**Crystals of two elements and their calculated mean nearest-neighbour distance and density of states near the Fermi level**

For this numerical experiment the mean nearest-neighbour distance and density of states near the Fermi level of 19 crystals of two elements were calculated with PBE+D2, using Quantum ESPRESSO, and the results are collected in the following table. The mean atomic mass in the table is not a result of the calculations but follows directly from the chemical formula.

| crystal | structure | mean nearest-neighbour distance (Å) | DOS within 0.2 eV of the Fermi level (states/eV per atom) | mean atomic mass (u) |
|---|---|---|---|---|
| FeS | NiAs type | 2.286 | 0.99 | 44.0 |
| MoSi2 | I4/mmm | 2.583 | 0.08 | 50.7 |
| AlNi | CsCl type | 2.480 | 0.42 | 42.8 |
| ScAl3 | Cu3Au type | 2.898 | 0.32 | 31.5 |
| NiGe | CsCl type | 2.545 | 0.49 | 65.7 |
| NbMo | P2/m | 2.715 | 0.64 | 94.4 |
| ScAg | CsCl type | 2.976 | 0.86 | 76.4 |
| FeSe | NiAs type | 2.503 | 1.09 | 67.4 |
| NbSe2 | CdI2 type | 2.605 | 0.59 | 83.6 |
| CoTe2 | CdI2 type | 2.562 | 0.53 | 104.7 |
| BP | Fmm2 | 1.846 | 0.04 | 20.9 |
| FeS | rock salt | 2.408 | 1.47 | 44.0 |
| NbMo | CsCl type | 2.796 | 0.59 | 94.4 |
| Co2Te3 | R-3 | 2.559 | 0.73 | 100.1 |
| NiS | rock salt | 2.345 | 0.68 | 45.4 |
| NiS | NiAs type | 2.353 | 0.64 | 45.4 |
| ZrTe2 | CdI2 type | 2.895 | 0.32 | 115.5 |
| AlFe | CsCl type | 2.464 | 1.06 | 41.4 |
| FeTe | NiAs type | 2.602 | 0.98 | 91.7 |

The density of states near the Fermi level spans a range from 0.04 states/eV per atom for BP up to 1.47 states/eV per atom for FeS (rock salt). The values of density of states near the Fermi level give no useful indication of the mean nearest-neighbour distance within this set of crystals.

For the 5 crystals that contain iron, the mean density of states near the Fermi level is 1.12 states/eV per atom, and for all other crystals in the table it is 0.49 states/eV per atom. In FeS (NiAs type) 0.99 states/eV per atom, FeSe 1.09 states/eV per atom, FeTe 0.98 states/eV per atom, where only one element changes from one member of its group to the next, the density of states near the Fermi level does not vary monotonically.